# Table of band gaps for crystals of the CsCl type

For 8 crystals of the CsCl type, the band gaps were calculated with r2SCAN in Quantum ESPRESSO 7.5 and collected in the table below. All crystal structures came from an earlier relaxation with PBEsol. Mean atomic masses were taken from the formulas, not from the calculations.

\begin{tabular}{lrr}
\hline
crystal & mean atomic mass (u) & band gap (eV) \\
\hline
BaLi & 72.1 & 0.00 \\
LiPd & 56.7 & 0.00 \\
TiCo & 53.4 & 0.00 \\
TiTa & 114.4 & 0.00 \\
KBr & 59.5 & 4.75 \\
RbCl & 60.5 & 5.79 \\
KCl & 37.3 & 5.82 \\
CsCl & 84.2 & 5.87 \\
\hline
\end{tabular}

The mean atomic mass and the band gap showed no clear relation in this table.